Maximum zone-centre phonon frequency without LO shift, lattice parameter a and density of crystals of space group P-6m2 that contain nitrogen

Calculated maximum zone-centre phonon frequency without LO shift, lattice parameter a and density of 9 crystals of space group P-6m2 that contain nitrogen. Method vdW-DF-cx, program SIESTA 5.4.2. Mean atomic mass follows from the formula, not from the calculations.

| crystal | mean atomic mass (u) | max. phonon at Γ, no LO shift (cm⁻¹) | a (Å) | density (g/cm³) |
|---|---|---|---|---|
| AlAsPN | 36.7 | 461.9 | 3.840 | 3.639 |
| HfMoN2 | 75.6 | 561.6 | 2.986 | 11.704 |
| HfWN2 | 97.6 | 580.2 | 2.952 | 14.985 |
| ZnGeN2 | 41.5 | 661.0 | 3.277 | 5.308 |
| ZnSiN2 | 30.4 | 717.8 | 3.159 | 4.366 |
| InBSbN | 65.3 | 760.6 | 3.681 | 5.550 |
| GaBSbN | 54.1 | 892.7 | 3.537 | 5.082 |
| AlBSbN | 43.4 | 913.9 | 3.505 | 4.365 |
| BN | 12.4 | 1392.2 | 2.527 | 2.410 |

Crystals with a higher density mostly have a higher mean atomic mass. An exception is ZnGeN2: its density is higher than that of GaBSbN (5.308 g/cm³ against 5.082 g/cm³), yet its mean atomic mass is lower (41.5 u against 54.1 u). GaBSbN is less dense than ZnGeN2 despite its heavier atoms, because they take up more room: 17.7 Å³ per atom against 13.0 Å³. AlBSbN 4.365 g/cm³, GaBSbN 5.082 g/cm³, InBSbN 5.550 g/cm³: only one element changes, down a group, and density increases each time. 4 crystals contain boron. Their mean density is 4.352 g/cm³, that of the others 8.000 g/cm³.